A table of band gaps for crystals that contain strontium

The band gaps of 8 crystals that contain strontium were calculated with PBE in PySCF 2.15.1, and the results are collected in the following table. We start from structures that had already been relaxed with r2SCAN. Unlike the other columns, the mean atomic mass needs no calculation of this kind, since it follows from the formula.

```
crystal,mean atomic mass (u),band gap (eV)
SrTe (rock salt),107.61,1.89
BaSr2Sn3O6 (C2),63.72,0.19
SrSn2PbO6 (Fm-3m),62.82,1.17
SrS (rock salt),59.84,2.85
SrCaSn2O6 (Fm-3m),46.11,1.32
BaSrTi2O6 (Fm-3m),41.67,1.76
Sr3ZrTi2O9 (P4/mmm),39.59,1.80
SrMg2N2 (P-3m1),32.85,1.81
```

- Of all the crystals in the table, SrS has the largest band gap, 2.85 eV, and BaSr2Sn3O6 the smallest, 0.19 eV.
- No clear connection between the band gap and the mean atomic mass can be read from these values.
- Averaging the band gap over the 3 crystals that contain tin gives 0.89 eV, compared with 2.02 eV for the rest.

Band gaps calculated with PBE are usually smaller than measured ones.